## Tabulated volume per atom and band gap for crystals that contain sulfur

Calculated values of the volume per atom and band gap are given below for 20 crystals that contain sulfur. They were obtained with rVV10, using the unnamed plane-wave code. The column of mean atomic masses is derived from the formulae and does not depend on the calculations.

\begin{tabular}{lrrrr}
\hline
crystal & structure & volume per atom (Å³) & band gap (eV) & mean atomic mass (u) \\
\hline
C4S3N5 & P-1 & 13.55 & 0.00 & 17.9 \\
Na2C2SN2O & Pm & 16.81 & 3.49 & 18.3 \\
TiS2 & R3m & 19.61 & 0.00 & 37.3 \\
Ga3GeSbS7 & P3m1 & 20.92 & 0.00 & 52.3 \\
Mo4TeS7 & Cm & 19.58 & 0.58 & 61.3 \\
GeSb2S4 & R-3m & 23.35 & 0.00 & 63.5 \\
TiSn2Te2S4 & C2/m & 26.53 & 0.00 & 74.3 \\
Zr2Se3S & P-3m1 & 25.14 & 0.00 & 75.2 \\
SnSeS & P2/m & 25.34 & 0.53 & 76.6 \\
HfS2 & Pa-3 & 21.11 & 0.55 & 80.9 \\
W2Sn2TeSeS6 & P3m1 & 22.72 & 0.00 & 83.7 \\
WSnSe2S2 & P3m1 & 22.35 & 0.00 & 87.4 \\
Ge4Te3S & Pm & 27.99 & 0.39 & 88.2 \\
Sn4Se7S & P3m1 & 26.60 & 0.25 & 88.3 \\
Pt4Se3SO4 & P3m1 & 15.57 & 0.17 & 92.8 \\
SnTeS & P3m1 & 28.00 & 0.00 & 92.8 \\
CdPbS2 & P4/mmm & 24.38 & 0.00 & 95.9 \\
WSnTe2S2 & P3m1 & 26.09 & 0.00 & 103.6 \\
Hg8WSe6S & P3m1 & 31.34 & 0.00 & 143.4 \\
Tl8WSe6S & P3m1 & 31.06 & 0.00 & 145.3 \\
\hline
\end{tabular}

The values of the volume per atom extend from 13.55 Å³, obtained for C4S3N5, up to 31.34 Å³, obtained for Hg8WSe6S. Crystals with a larger volume per atom tend to have a higher mean atomic mass as well. An exception is provided by TiSn2Te2S4 and Pt4Se3SO4. The volume per atom is larger for TiSn2Te2S4, at 26.53 Å³ compared with 15.57 Å³, yet the mean atomic mass of TiSn2Te2S4 is lower, at 74.3 u compared with 92.8 u.